# The gap between filled and empty levels and change in volume per atom of point defects in crystals that contain chlorine

For a first look at point defects in crystals that contain chlorine, the table shows the gap between filled and empty levels and change in volume per atom of 10 of them, as calculated with PBE+D3(BJ) in VASP.

```
crystal         crystal structure                                              defect  gap between filled and empty levels (eV)  change in volume (%)
Rb3KSe2Br6Cl6                 R3m                          Pt-doped, cell of 36 atoms                                      1.66                 -0.93
BiSCl                        Pnma                           P-doped, cell of 24 atoms                                      0.00                 -0.76
SiPCl                          Cc                          Br-doped, cell of 30 atoms                                      0.67                  0.82
MgCl2                   CdI2 type                          Au-doped, cell of 27 atoms                                      0.24                  2.07
Zn2NCl                       P3m1       25% C, +2% biaxial strain in the (0001) plane                                      0.00                  1.29
BeCl2                        Ibam                                               5% Se                                      1.05                  0.47
CuBiSCl2                     Cmcm                                              25% Zr                                      0.00                 -2.29
CdCl2                        R-3m                                            8.33% Sb                                      0.73                  1.97
NiCl2                        R-3m  12.5% Se, −4.5% biaxial strain in the (0001) plane                                      0.00                  0.05
Al2Cu2Bi2S3Cl8             P6_3/m                          Sb-doped, cell of 34 atoms                                      1.16                 -0.58
```

The change in volume per atom does not follow the gap between filled and empty levels in any clear way for these crystals.